### Substitution energy, maximum atomic spin moment and change in volume per atom computed for a set of point defects in crystals that contain sulfur

The table lists the substitution energy, maximum atomic spin moment and change in volume per atom of 6 point defects in crystals that contain sulfur, calculated with r2SCAN+D3(BJ) in the unnamed plane-wave code.

```
crystal  crystal structure                      defect  substitution energy (eV)  max. spin moment of an atom (μB)  change in volume (%)
TiS3                P2_1/m   N-doped, cell of 32 atoms                     2.730                             0.072                 −0.35
Bi2Te2S               R-3m  Si-doped, cell of 35 atoms                     1.505                             0.274                 −1.05
SiS2                P2_1/c  Bi-doped, cell of 36 atoms                     2.857                             0.214                  4.06
SnS2                 Fd-3m  Re-doped, cell of 24 atoms                     0.673                             1.829                 −1.07
Sb2AsS2               C2/m  Mn-doped, cell of 30 atoms                     0.008                             4.081                 −2.25
GaS                   R-3m  Ge-doped, cell of 28 atoms                     2.305                             0.167                  1.07
```

The largest change in volume per atom was found for Bi-doped SiS2, at 4.06 %. The smallest change in volume per atom belonged to Mn-doped Sb2AsS2, at −2.25 %. A larger change in volume per atom generally went together with a higher substitution energy. One exception was Ge-doped GaS: its change in volume per atom was larger than that of N-doped TiS3 (1.07 % against −0.35 %), yet its substitution energy was lower (2.305 eV against 2.730 eV). Only neutral defects were considered, with energies for atoms exchanged with the pure elements.